Values of maximum atomic spin moment and formation energy for 10 crystals of space group R-3 are given below. They were computed with GPAW using PBEsol.

\begin{tabular}{lrr}
\hline
crystal & max. spin moment of an atom (μB) & formation energy (eV/atom) \\
\hline
TiMnF6 & 4.401 & -2.97 \\
NbMnB2O6 & 4.277 & -2.21 \\
TiNiO3 & 1.518 & -2.11 \\
BaNi2P2O8 & 1.587 & -2.02 \\
MnGeO3 & 4.279 & -1.57 \\
BaNi2As2O8 & 1.553 & -1.44 \\
Ti3VS6 & 1.436 & -1.42 \\
BaNi2Sb2O8 & 1.503 & -1.34 \\
BaNi2Bi2O8 & 0.677 & -1.09 \\
BaNi2N2O8 & 1.483 & -0.72 \\
\hline
\end{tabular}

The largest value of maximum atomic spin moment belongs to TiMnF6 (4.401 μB), the smallest to BaNi2Bi2O8 (0.677 μB). Crystals with a larger maximum atomic spin moment tend to have a lower formation energy. MnGeO3 departs from the tendency relative to TiNiO3: maximum atomic spin moment 4.279 μB against 1.518 μB, formation energy -1.57 eV/atom against -2.11 eV/atom. Its formation energy is thus higher although its maximum atomic spin moment is larger. Crystals that contain manganese (3 entries) have a mean maximum atomic spin moment of 4.319 μB, the others one of 1.394 μB.